# Calculated distance to the site's neighbours, change in volume per atom and substitution energy for point defects in crystals that contain aluminium

Logged here are 18 point defects in crystals that contain aluminium with their distance to the site's neighbours, change in volume per atom and substitution energy, computed at the PET-MAD-S 1.6 level using UPET 0.3.1.

```
crystal,crystal structure,defect,mean distance to neighbours (Å),change in volume (%),substitution energy (eV)
Al3Ru4Mo,I4/mmm,"Cu-doped, cell of 32 atoms",2.626,-0.15,0.8
MgAl7,R-3m,"Au-doped, cell of 32 atoms",2.880,-1.70,-1.4
ThAl2Au2,P4/nmm,"Cd-doped, cell of 30 atoms",2.693,1.13,1.7
AlGa10InAs2P10,P1,"Ge-doped, cell of 24 atoms",2.399,1.32,1.1
Al3Ga2Sb2As3,R3m,"Si-doped, cell of 30 atoms",2.444,-0.11,1.6
AlCu,C2/m,"Zn-doped, cell of 30 atoms",2.713,-0.33,0.2
AlPd,CsCl type,"Hg-doped, cell of 32 atoms",2.782,1.73,1.5
TiAl3C3,P6_3/mmc,"P-doped, cell of 42 atoms",2.342,2.22,0.1
Al2InP3,P3m1,"Pb-doped, −2.4% biaxial strain in the (0001) plane, cell of 24 atoms",2.581,0.85,1.6
BaAl4,I4/mmm,"Cd-doped, −1.5% biaxial strain in the (001) plane, cell of 25 atoms",2.748,0.82,0.1
Al5Rh4Ir,P4/m,"Ga-doped, cell of 30 atoms",2.583,0.10,0.9
Al4CuPt3,R3,"In-doped, cell of 32 atoms",2.720,1.85,1.5
AlCo,CsCl type,"In-doped, cell of 32 atoms",2.522,2.34,2.2
AlCuGe2P4,I-4,"Si-doped, cell of 32 atoms",2.299,-0.65,1.2
AlGaIn2Sb4,Pmm2,"Mg-doped, cell of 32 atoms",2.772,-0.26,-0.1
Al5Mo,R-3c,"Pb-doped, cell of 36 atoms",2.878,2.50,2.6
Mg2AlIn,P2/m,"Zn-doped, cell of 32 atoms",3.081,-0.23,-0.1
AlCo2Si2,P-3m1,"In-doped, cell of 45 atoms",2.661,1.90,1.7
```

Where the change in volume per atom is larger, the substitution energy is mostly higher as well, though not in every case. P-doped TiAl3C3 goes against this: its change in volume per atom is larger than that of Si-doped Al3Ga2Sb2As3 (2.22 % against −0.11 %), yet its substitution energy is lower (0.1 eV against 1.6 eV). Neutral defects throughout. The energies assume atoms are exchanged with the pure elements.